The table below lists the maximum zone-centre phonon frequency without LO shift and elastic constant C44 of 8 crystals that contain cadmium, calculated with MACE-MPA-0 in MACE 0.3.16.

| crystal | max. phonon at Γ, no LO shift (cm⁻¹) | C44 (GPa) |
|---|---|---|
| Ca3In3CdPb (R-3m) | 198 | 17 |
| Li4CdAu2Sn (R3m) | 339 | 17 |
| Mg10CdPb (P-62m) | 223 | 15 |
| Ga4CdCuO8 (F-43m) | 688 | 71 |
| CaGa2CdPd (P4/nmm) | 183 | 24 |
| Mg2Cd2SO3 (P4/mmm) | 585 | 45 |
| Cd2AsI (P-6m2) | 133 | 1 |
| Mn2CdFe4Pb (R-3m) | 212 | 27 |

In most cases, the crystals with the higher maximum zone-centre phonon frequency without LO shift also showed the higher elastic constant C44. Mg10CdPb and CaGa2CdPd went against this trend. Mg10CdPb had the higher maximum zone-centre phonon frequency without LO shift of the two (223 cm⁻¹ against 183 cm⁻¹), yet its elastic constant C44 was lower: 15 GPa against 24 GPa.